Below are the formation energy, density of states near the Fermi level and lattice parameter a of 10 crystals of space group I4/mmm that contain nitrogen, all computed with optB86b-vdW using VASP.

| crystal | formation energy (eV/atom) | DOS within 0.2 eV of the Fermi level (states/eV per atom) | a (Å) |
|---|---|---|---|
| ZrW2N3 | -0.6153 | 0.5 | 3.1185 |
| Ti3C2N | -1.3299 | 0.3 | 3.0322 |
| Zr3C2N | -1.3612 | 0.2 | 3.2933 |
| Hf3C2N | -1.4311 | 0.2 | 3.2477 |
| Ti2VCN2 | -1.4838 | 0.4 | 2.9598 |
| Ti2NbCN2 | -1.4922 | 0.4 | 3.0624 |
| HfTi2CN2 | -1.6113 | 0.4 | 3.1191 |
| Th2BiN2 | -1.6362 | 0.2 | 4.0627 |
| ZrTi2N3 | -1.9091 | 0.4 | 3.0961 |
| Zr2HfN3 | -1.9913 | 0.3 | 3.2221 |

In most cases, a crystal with a larger lattice parameter a has a lower density of states near the Fermi level. Not all crystals follow this. ZrW2N3 has a larger lattice parameter a than Ti3C2N (3.1185 Å against 3.0322 Å) but a higher density of states near the Fermi level (0.5 states/eV per atom against 0.3 states/eV per atom). The lattice parameter a averages 3.0539 Å among the 5 crystals that contain titanium and 3.3889 Å among the rest. With one element replaced by the next in its group, the lattice parameter a follows no single direction: Ti3C2N 3.0322 Å, Zr3C2N 3.2933 Å, Hf3C2N 3.2477 Å.